Computed mean nearest-neighbour distance and maximum zone-centre phonon frequency without LO shift: crystals that contain niobium

For this exercise we took 10 crystals that contain niobium and calculated their mean nearest-neighbour distance and maximum zone-centre phonon frequency without LO shift with PET-MAD-S 1.6, using UPET. The results are in the table.

```
crystal            mean nearest-neighbour distance (Å)  max. phonon at Γ, no LO shift (cm⁻¹)
HfTi2Nb2N5 (R-3m)                                2.162                                 569.0
HfNbCN (P3m1)                                    2.241                                 695.4
Nb3CN2 (Immm)                                    2.182                                 646.0
NbW3 (P4/mmm)                                    2.774                                 228.7
Nb7V (I4/mmm)                                    2.830                                 205.1
TiNbSi2 (Immm)                                   2.580                                 375.2
Ta3NbC4 (Pmmm)                                   2.223                                 609.4
Nb2PtW (Amm2)                                    2.749                                 222.3
Ti2NbVSi4 (Pmmm)                                 2.555                                 421.4
TaNb3C4 (Cmmm)                                   2.234                                 585.1
```

Looking down the maximum zone-centre phonon frequency without LO shift column, we found the largest value for HfNbCN (695.4 cm⁻¹) and the smallest for Nb7V (205.1 cm⁻¹). Next we compared the maximum zone-centre phonon frequency without LO shift with the mean nearest-neighbour distance. Crystals with a higher maximum zone-centre phonon frequency without LO shift mostly had a smaller mean nearest-neighbour distance, though not in every case. The trend did not hold for every pair. HfNbCN had the higher maximum zone-centre phonon frequency without LO shift (695.4 cm⁻¹ against 569.0 cm⁻¹), yet its mean nearest-neighbour distance (2.241 Å) was larger than that of HfTi2Nb2N5 (2.162 Å). We split the table into two groups. The 4 crystals that contain carbon had a mean maximum zone-centre phonon frequency without LO shift of 634.0 cm⁻¹, and the rest had a mean of 336.9 cm⁻¹.